Crystals of space group R3: density and band gap

Calculated density and band gap for 15 crystals of space group R3. Method r2SCAN, program unnamed. Mean atomic mass: taken from the formula, not computed.

| crystal | density (g/cm³) | mean atomic mass (u) | band gap (eV) |
|---|---|---|---|
| In7As6P | 5.4 | 91.7 | 0.22 |
| CrW3Mo2N6 | 12.5 | 73.3 | 0.00 |
| Cr2W3MoN6 | 12.2 | 69.6 | 0.00 |
| Fe4SiGe3 | 7.9 | 58.7 | 0.00 |
| YIn3O6 | 6.7 | 52.9 | 2.60 |
| LuGa3O6 | 7.6 | 48.0 | 3.60 |
| Ni3TeO6 | 6.4 | 40.0 | 1.45 |
| LaSc2GaO6 | 5.5 | 39.5 | 4.89 |
| YGa3O6 | 6.2 | 39.4 | 3.68 |
| LaScAlGaO6 | 5.8 | 37.7 | 5.06 |
| ZnCuGe2O6 | 6.3 | 37.0 | 0.00 |
| MgTiGeSnO6 | 5.1 | 36.0 | 1.58 |
| Ti3CuAgP6TeO24 | 3.6 | 28.1 | 0.95 |
| YAl3O6 | 4.6 | 26.6 | 5.89 |
| SnC7 | 5.4 | 25.3 | 0.62 |

In most rows a higher mean atomic mass goes with a higher density. Exception: In7As6P has the higher mean atomic mass (91.7 u vs 40.0 u for Ni3TeO6), but its density is lower (5.4 g/cm³ vs 6.4 g/cm³). The volume per atom of In7As6P is 28.1 Å³, that of Ni3TeO6 is 10.3 Å³. This is why In7As6P ends up less dense than Ni3TeO6 despite its heavier atoms. LaSc2GaO6 against ZnCuGe2O6 is a further case. The mean atomic mass of LaSc2GaO6 is higher (39.5 u against 37.0 u), while its density, at 5.5 g/cm³, is lower than the 6.3 g/cm³ found for ZnCuGe2O6. A larger volume per atom (12.0 Å³ for LaSc2GaO6, 9.8 Å³ for ZnCuGe2O6) outweighs the heavier atoms of LaSc2GaO6, so LaSc2GaO6 is the less dense of the two. Of all entries, CrW3Mo2N6 has the highest density and Ti3CuAgP6TeO24 the lowest (12.5 g/cm³ and 3.6 g/cm³). Down the group, density rises at each step: YAl3O6 4.6 g/cm³, YGa3O6 6.2 g/cm³, YIn3O6 6.7 g/cm³. Mean density: 5.8 g/cm³ for the 10 crystals that contain oxygen, 8.7 g/cm³ for the others.